The table holds 13 crystals that contain selenium. It lists their density, minimum direct gap and volume per atom. VASP was used to compute these with rev-vdW-DF2. The mean atomic mass does not come from the calculations. The formula fixes it.

| crystal | structure | density (g/cm³) | mean atomic mass (u) | minimum direct gap (eV) | volume per atom (Å³) |
|---|---|---|---|---|---|
| W3MoSeS7 | P3m1 | 7.2 | 79.2 | 1.0 | 18.3 |
| Mo2SeS3 | Cm | 5.5 | 61.2 | 1.5 | 18.5 |
| PtSeS | P6_3mc | 8.3 | 102.0 | 0.7 | 20.4 |
| ZrHfSn2Se4S4 | P3m1 | 5.4 | 79.3 | 0.9 | 24.5 |
| GaAsP2Se6 | P2_1 | 4.6 | 68.0 | 0.6 | 24.7 |
| WMo3Te7Se | P3m1 | 8.1 | 120.3 | 0.6 | 24.7 |
| Ge3PbSe4 | Pm | 6.2 | 92.6 | 0.7 | 24.9 |
| GePbSeS | Pmn2_1 | 6.5 | 97.7 | 0.5 | 25.0 |
| Sn4SeS3 | Pm | 5.3 | 81.2 | 0.9 | 25.4 |
| HfSe2 | R-3m | 7.3 | 112.1 | 1.4 | 25.6 |
| Pb8Se7S | Pmmm | 8.0 | 140.2 | 0.3 | 29.0 |
| Ga3In3Te2Se4 | Cm | 5.3 | 93.7 | 0.3 | 29.6 |
| Ge2Sb4Te7Se | Cm | 6.2 | 114.6 | 0.3 | 30.5 |

- The volume per atom mostly falls as the minimum direct gap grows. A few crystals may break this pattern.
- Compare HfSe2 with PtSeS. The minimum direct gap is larger for HfSe2, at 1.4 eV against 0.7 eV. The volume per atom of HfSe2, 25.6 Å³, is nevertheless larger than that of PtSeS, 20.4 Å³.
- Among the crystals here, 3 contain tellurium. For these, the minimum direct gap averages 0.4 eV. For all others it averages 0.8 eV.